Band gaps of crystals of three elements

The values in the following table are the band gaps of 10 crystals of three elements. I obtained them from SCAN calculations carried out in GPAW. The structures used here had been relaxed beforehand with r2SCAN+D3(BJ), not with the method of the calculations themselves. The mean atomic mass in the table is not a result of the calculations. It follows directly from the formula.

```json
[
  {"crystal": "Ga2TeS (R3m)", "band gap (eV)": 0.919, "mean atomic mass (u)": 75},
  {"crystal": "Al2SeS (Cm)", "band gap (eV)": 1.771, "mean atomic mass (u)": 41},
  {"crystal": "PtTeSe (P3m1)", "band gap (eV)": 0.000, "mean atomic mass (u)": 134},
  {"crystal": "Zr3Se4S2 (P-3m1)", "band gap (eV)": 0.611, "mean atomic mass (u)": 73},
  {"crystal": "Ga4Se3S (Cm)", "band gap (eV)": 1.511, "mean atomic mass (u)": 68},
  {"crystal": "Ga2TeSe (P6_3mc)", "band gap (eV)": 0.825, "mean atomic mass (u)": 87},
  {"crystal": "Sn3Se2S4 (P-1)", "band gap (eV)": 1.330, "mean atomic mass (u)": 71},
  {"crystal": "MgH2O2 (P-3m1)", "band gap (eV)": 5.374, "mean atomic mass (u)": 12},
  {"crystal": "Ga3InSe4 (P3m1)", "band gap (eV)": 1.038, "mean atomic mass (u)": 80},
  {"crystal": "WTeS (R3m)", "band gap (eV)": 0.777, "mean atomic mass (u)": 114}
]
```

A higher mean atomic mass mostly goes with a smaller band gap in this table. The band gap of Ga2TeSe is larger than that of Zr3Se4S2 (0.825 eV against 0.611 eV), even though Ga2TeSe has the higher mean atomic mass (87 u against 73 u).

I find the largest band gap for MgH2O2 and the smallest for PtTeSe, at 5.374 eV and 0.000 eV respectively. Among the crystals that contain selenium, 7 in all, the band gap averages 1.012 eV. The remaining crystals average 2.357 eV.